**Distance to the site's neighbours and change in volume per atom of point defects in crystals that contain tantalum**

The table lists the distance to the site's neighbours and change in volume per atom of 10 point defects in crystals that contain tantalum, calculated with PBE in GPAW.

```
crystal    crystal structure                      defect  mean distance to neighbours (Å)  change in volume (%)
Ta3Ga2                P4/mbm                      25% Si                             2.63                 -1.45
Li2TaNbS6             Pmc2_1   W-doped, cell of 40 atoms                             2.43                 -0.90
TaAgS3                  Cmcm                     8.33% P                             2.50                 -0.56
TaNb2AsP2                 Cm   S-doped, cell of 36 atoms                             2.56                 -0.18
TiTaWC3                 I4mm  Nb-doped, cell of 30 atoms                             2.21                 -0.04
ScTaMo4                F-43m                       25% W                             2.66                  0.53
ZrTa5C6                P-3m1                      20% Sc                             2.32                  1.54
TaNb2CN2                Immm                      25% Hf                             2.24                  1.91
Ta5AuS                 F-43m  Te-doped, cell of 28 atoms                             2.70                  3.09
Ta3NbN4                 Cmm2                       25% S                             2.37                 10.99
```

With 10.99 %, Ta3NbN4 with 25% S has the largest change in volume per atom in the table, while Ta3Ga2 with 25% Si has the smallest, -1.45 %. No clear relation between the change in volume per atom and the distance to the site's neighbours can be seen in this table.